For 12 point defects in crystals that contain titanium I have put together the density of states near the Fermi level and change in volume per atom below. None of these numbers are measured. They come from PBE+D3(BJ) calculations run in the unnamed plane-wave code.

| crystal | crystal structure | defect | DOS within 0.4 eV of the Fermi level (states/eV per atom) | change in volume (%) |
|---|---|---|---|---|
| HfTiTe4 | P-3m1 | Nb-doped, cell of 24 atoms | 0.44 | −1.80 |
| HfTiSe2S2 | P2/m | 12.5% As | 0.26 | −1.44 |
| Ti3Te2Se4 | P-3m1 | P-doped, cell of 36 atoms | 0.40 | −1.22 |
| ZrTi2SnTe8 | P2/m | Al-doped, cell of 48 atoms | 0.49 | −1.01 |
| TiPtS4 | P-3m1 | Ga-doped, cell of 24 atoms | 0.18 | −0.96 |
| Ti2VSe2S4 | P3m1 | Cl-doped, cell of 36 atoms | 0.42 | 0.56 |
| Ti4Se7S | Pm | As-doped, cell of 48 atoms | 0.42 | 0.62 |
| TiPdMoS6 | Cm | Sb-doped, cell of 45 atoms | 0.30 | 0.77 |
| ZrTi2Se5S | P3m1 | 5% Bi | 0.35 | 0.90 |
| TiSe2 | CdI2 type | Al-doped, cell of 27 atoms | 0.29 | 0.94 |
| TiReMo2S8 | Pmm2 | Se-doped, cell of 24 atoms | 0.45 | 1.25 |
| TiSnS4 | P2/m | Bi-doped, cell of 24 atoms | 0.24 | 3.91 |

The change in volume per atom ranges from −1.80 % for Nb-doped HfTiTe4 up to 3.91 % for Bi-doped TiSnS4. The density of states near the Fermi level does not follow the change in volume per atom in any obvious way in this set. Averaged over the 3 crystals that contain tellurium, the change in volume per atom is −1.34 %. For the remaining crystals the mean is 0.73 %.